The values of ionisation energy, band gap and electron affinity in this table are calculated, not measured. They come from HSEsol runs in VASP for 11 films that contain oxygen. Before these calculations, each structure had been relaxed with HSE06.

```
crystal           crystal structure    film  ionisation energy (eV)  band gap (eV)  electron affinity (eV)
KTlO(010)                      C2/m   5.4 Å                   3.652          1.496                   2.156
ZnAlNO(100)                  Pca2_1  13.7 Å                   6.254          2.963                   3.291
CaAl2O4(010)                 P2_1/m   5.7 Å                   6.432          5.228                   1.204
Mg2ZnCdO4(11-20)               P3m1   6.7 Å                   6.489          2.982                   3.507
TaNO(100)                    P2_1/c  14.7 Å                   7.647          2.656                   4.990
NbAlO4(010)                P2_12_12   4.9 Å                   7.657          4.131                   3.525
Ga2O3(010)                     Pbcn  10.0 Å                   7.791          2.641                   5.150
SiO2(001)                    rutile   9.4 Å                   7.940          4.450                   3.490
GaSiO3(11-20)                 P-31m   9.4 Å                   8.233          4.698                   3.535
SnO2(101)                    rutile  10.7 Å                   8.363          2.231                   6.131
ZnMoO4(001)                    P2/c   4.9 Å                   8.987          4.869                   4.118
```

In this table, the ionisation energy tends to be higher where the electron affinity is larger. TaNO(100) and SiO2(001) do not fit the tendency. The electron affinity is 4.990 eV for TaNO(100) and 3.490 eV for SiO2(001). The ionisation energy is 7.647 eV for TaNO(100) and 7.940 eV for SiO2(001), so the ionisation energy of TaNO(100) is lower. The electron affinity ranges from 1.204 eV for CaAl2O4(010) to 6.131 eV for SnO2(101). Averaged over the 3 crystals that contain aluminium, the electron affinity is 2.673 eV. Averaged over all others, it is 4.135 eV.